Below: density and volume per atom for 18 crystals of space group R-3m, as calculated with PET-MAD-S 1.6+D3(BJ) in UPET 0.3.1. Mean atomic masses were taken from the formulas, not from the calculations.

```
crystal    density (g/cm³)  volume per atom (Å³)  mean atomic mass (u)
Li5NCl2                1.9                 13.14                    15
NaHF2                  2.2                 11.46                    15
B6As                   3.6                  9.11                    20
Mg6ZnO7                4.2                  9.22                    23
ScAlN2                 4.3                  9.63                    25
MgGeN2                 5.6                  9.23                    31
Na5BrCl4               2.5                 22.17                    34
ScGaN2                 5.8                 10.22                    36
ZrNCl                  4.5                 17.37                    47
CdCl2                  4.1                 24.68                    61
InAgO2                 7.3                 14.57                    64
LiLaBr4                4.7                 27.65                    78
CdBr2                  5.2                 28.73                    91
CdI2                   5.7                 35.55                   122
Sb2Te3                 6.3                 32.88                   125
Bi2Se3                 7.6                 28.79                   131
PbBi6Te10              7.7                 34.90                   161
Bi8Te9                 7.9                 34.87                   166
```

The table showed a tendency for the mean atomic mass to be higher in crystals whose volume per atom was larger. One case ran the other way: Li5NCl2, with the larger volume per atom (13.14 Å³ against 9.23 Å³ for MgGeN2), had a mean atomic mass of 15 u, lower than the 31 u of MgGeN2. NaHF2 and Mg6ZnO7 also went against the trend. NaHF2 had the larger volume per atom of the two (11.46 Å³ against 9.22 Å³), but its mean atomic mass was lower, at 15 u against 23 u for Mg6ZnO7. The largest volume per atom in the table was found for CdI2, at 35.55 Å³. The smallest volume per atom was that of B6As, at 9.11 Å³. Mean volume per atom: 34.22 Å³ for the 3 crystals that contain tellurium, 18.10 Å³ for the others. The series CdCl2 24.68 Å³, CdBr2 28.73 Å³, CdI2 35.55 Å³ showed the volume per atom rising at each step down the group.